Crystals that contain palladium compared by Poisson's ratio, longitudinal speed of sound, bulk modulus and Debye temperature

The values below are calculated with PET-OMat-S in UPET 0.3.1 and cover the Poisson's ratio, longitudinal speed of sound, bulk modulus and Debye temperature of 10 crystals that contain palladium.

```
crystal      structure  Poisson's ratio  longitudinal speed of sound (km/s)  bulk modulus (GPa)  elastic Debye temperature (K)
Au5Pd3Sn8        P-3m1            0.402                                3.09               77.26                            149
CdAuPdPt          P2/m            0.377                                3.62              143.71                            210
PdPt            P4/mmm            0.398                                4.03              204.09                            225
YPd4B           P6/mmm            0.333                                4.79              137.35                            316
Fe8Co4Ni3Pd       Pmm2            0.369                                4.90              149.28                            330
MnCo2Pd2           R3m            0.334                                4.76              144.64                            335
Pd2PtIrSi4          Pm            0.310                                5.16              166.10                            366
ZrNb2PdSi4          Pm            0.325                                5.65              132.98                            379
MnFe2Ni8Pd        P4mm            0.242                                5.42              143.12                            462
PdRuSi2         Pmn2_1            0.280                                6.35              184.68                            481
```

The longitudinal speed of sound and the Debye temperature follow a common tendency, with a higher longitudinal speed of sound generally going with a higher Debye temperature. Compared with MnCo2Pd2, YPd4B has a higher longitudinal speed of sound (4.79 km/s against 4.76 km/s) but a lower Debye temperature (316 K against 335 K), contrary to the trend. Averaged over the 3 crystals that contain silicon, the Debye temperature is 409 K, compared with 290 K for the rest. The Debye temperature ranges from 149 K for Au5Pd3Sn8 to 481 K for PdRuSi2.